Crystals of four elements, net spin moments per atom

Calculated net spin moments per atom of 14 crystals of four elements are given below. Method: HSE06. Program: VASP. The crystal structures were relaxed beforehand with r2SCAN. Mean atomic mass is fixed by the formula and is not a calculated quantity.

```
crystal     structure  net moment per atom (μB)  mean atomic mass (u)
LiHf2FeO6        Amm2                      0.50                  51.6
Sr2HfRuO6        I4/m                      0.20                  55.1
Sr2NiSeO6        I4/m                      0.20                  40.9
Hf2TiVO8         Pmm2                      0.08                  48.6
Ba2CoWO6        Fm-3m                      0.30                  61.3
LaAl2FeO6      P4/mmm                      0.50                  34.5
Ti2NbMoO8        C222                      0.25                  34.4
Sc2AlRuO6         R-3                      0.10                  31.4
CaRu2PbO6       I-42m                      0.40                  54.5
HfTi2VO8        P-4m2                      0.08                  37.8
MgCd3Co2O6       P31m                      0.50                  47.9
Sr2HfRuO6        C2/m                      0.20                  55.1
Li3Fe3PdO8       R-3m                      1.00                  28.2
TiRuPb4O8        Cmmm                      0.14                  79.0
```

The mean net spin moment per atom is 0.67 μB among the 3 crystals that contain iron and 0.22 μB among the others. Sorting by net spin moment per atom gives no clear pattern in mean atomic mass.